### Table of mean nearest-neighbour distance, work function, surface energy and density of states near the Fermi level for films that contain nitrogen

Unnamed-code calculations at the LDA level gave the mean nearest-neighbour distance, work function, surface energy and density of states near the Fermi level of the 9 films that contain nitrogen listed here.

```
crystal           crystal structure   film  mean nearest-neighbour distance (Å)  work function (eV)  surface energy (J/m²)  DOS within 0.2 eV of the Fermi level (states/eV per atom)
TaNbN2(100)                    Imm2  7.3 Å                                 2.12               4.472                    3.5                                                       0.53
WMoN2(11-20)                   P3m1  7.2 Å                                 1.96               4.462                    1.7                                                       0.44
HfWN2(11-20)                  P-6m2  7.3 Å                                 2.09               4.447                    2.9                                                       0.55
Ti6C5N(010)                    C2/m  4.5 Å                                 2.08               4.345                    4.3                                                       0.52
NbN(11-20)                  WC type  8.8 Å                                 2.13               4.326                    3.4                                                       0.54
TiMo3C2N2(11-20)              P-3m1  4.3 Å                                 2.03               4.199                    3.5                                                       0.65
TaN(10-10)                    P-62m  7.4 Å                                 2.06               4.553                    3.2                                                       0.38
VMoN2(11-20)               P6_3/mmc  6.9 Å                                 1.99               4.235                    3.1                                                       0.61
HfTiTaN3(11-20)                P3m1  4.6 Å                                 2.08               3.993                    3.1                                                       0.57
```

The work function ranges from 3.993 eV for HfTiTaN3(11-20) to 4.553 eV for TaN(10-10). Where the density of states near the Fermi level is higher, the work function is mostly smaller. One exception: TaNbN2(100) has a higher density of states near the Fermi level than WMoN2(11-20) (0.53 states/eV per atom against 0.44 states/eV per atom), while its work function is larger (4.472 eV against 4.462 eV).